**Computed values of minimum direct gap and formation energy for crystals that contain cadmium**

The table lists the minimum direct gap and formation energy of 11 crystals that contain cadmium, calculated with PBE in GPAW 26.7.0. Values of the mean atomic mass were not calculated but follow from the composition stated in the formula.

```
crystal      structure  mean atomic mass (u)  minimum direct gap (eV)  formation energy (eV/atom)
HfCdSb2           P3m1                133.61                    0.246                       -0.04
Mg2Cd2HgSe5       P3m1                 86.89                    0.344                       -0.80
Cd7Te4Se2S          Cm                106.23                    0.363                       -0.52
Cd3TeSeS            Cm                 95.98                    0.414                       -0.55
CdSe2             Pa-3                 90.12                    0.721                       -0.34
Zn2CdSe3          Imm2                 80.01                    0.823                       -0.68
ZnCdSn2O6           Cm                 51.12                    1.077                       -1.41
Cs2CdSnI6         P4/m                125.83                    1.499                       -1.09
LaTlCdMoO6       F-43m                 64.76                    1.949                       -1.82
Cd2SeSO8          Amm2                 38.65                    2.332                       -1.07
V2CdO6            C2/m                 34.48                    2.494                       -2.06
```

Of the crystals listed, V2CdO6 has the largest minimum direct gap (2.494 eV) and HfCdSb2 the smallest (0.246 eV). Where the minimum direct gap is larger, the formation energy is mostly lower. CdSe2 departs from this tendency: its minimum direct gap is larger than that of Mg2Cd2HgSe5 (0.721 eV against 0.344 eV), yet its formation energy is higher (-0.34 eV/atom against -0.80 eV/atom). The 4 crystals that contain oxygen have a mean minimum direct gap of 1.963 eV, the others a mean of 0.630 eV.